## Bulk moduli of crystals of two elements

The table lists the bulk moduli of 7 crystals of two elements, calculated with r2SCAN+D4 in the unnamed code. Unlike the other quantities, the mean atomic mass is obtained from the formula rather than from the calculations.

| crystal | mean atomic mass (u) | bulk modulus (GPa) |
|---|---|---|
| Be3N2 (Ia-3) | 11.01 | 229 |
| NiSi2 (fluorite) | 38.29 | 167 |
| RuO2 (rutile) | 44.36 | 284 |
| RuAl (CsCl type) | 64.03 | 225 |
| InN (wurtzite) | 64.41 | 143 |
| LaN (rock salt) | 76.46 | 133 |
| AuAl2 (fluorite) | 83.64 | 121 |

- The bulk modulus ranges from 121 GPa for AuAl2 to 284 GPa for RuO2.
- Crystals with a higher mean atomic mass tend to have a lower bulk modulus.
- RuO2 and Be3N2 run counter to this trend. The mean atomic mass is 44.36 u for RuO2 and 11.01 u for Be3N2, whereas the bulk modulus is 284 GPa and 229 GPa, so that the bulk modulus of RuO2 is higher despite its higher mean atomic mass.
- RuAl and InN have nearly the same mean atomic mass (64.03 u and 64.41 u), but their bulk modulus differs clearly: 225 GPa against 143 GPa.